This data set holds 15 films with (010) faces that contain platinum with their surface energy and mean nearest-neighbour distance, all calculated with r2SCAN using VASP 6.6.1.

```
crystal           crystal structure    film  surface energy (J/m²)  mean nearest-neighbour distance (Å)
PtRu5(010)                     Pmmn  19.3 Å                    3.1                                 2.61
CoPtSi2(010)                 Pmc2_1   5.9 Å                    2.2                                 2.26
PtIrSiGe(010)                Pmn2_1  11.0 Å                    2.1                                 2.44
NiPtSi2(010)                 Pmc2_1   5.8 Å                    2.1                                 2.30
PtSi(010)                      Pnma   7.2 Å                    1.6                                 2.37
PdPtSi(010)                    Amm2   3.7 Å                    1.8                                 2.34
Cu5Pt(010)                     Cmmm   5.4 Å                    1.8                                 2.56
NiPtSiGe(010)                P2_1/m   3.5 Å                    1.1                                 2.27
Al6NiPt2Ru3(010)               Cmmm   6.4 Å                    1.9                                 2.54
HfPtSi2(010)                 Pmn2_1   5.7 Å                    1.5                                 2.46
PdPtSi2(010)                 Pmc2_1  12.0 Å                    2.1                                 2.40
CoPtSiGe(010)                Pmc2_1  12.1 Å                    1.9                                 2.30
HfPtSi(010)                    Pnma   7.8 Å                    2.4                                 2.51
TiPtGe2(010)                 Pmc2_1  12.9 Å                    1.4                                 2.53
Cu2Pt(010)                   P2_1/m   6.7 Å                    1.9                                 2.51
```

The mean nearest-neighbour distance and the surface energy showed no clear relation in this table. The surface energy was highest for PtRu5(010) and lowest for NiPtSiGe(010), with values of 3.1 J/m² and 1.1 J/m².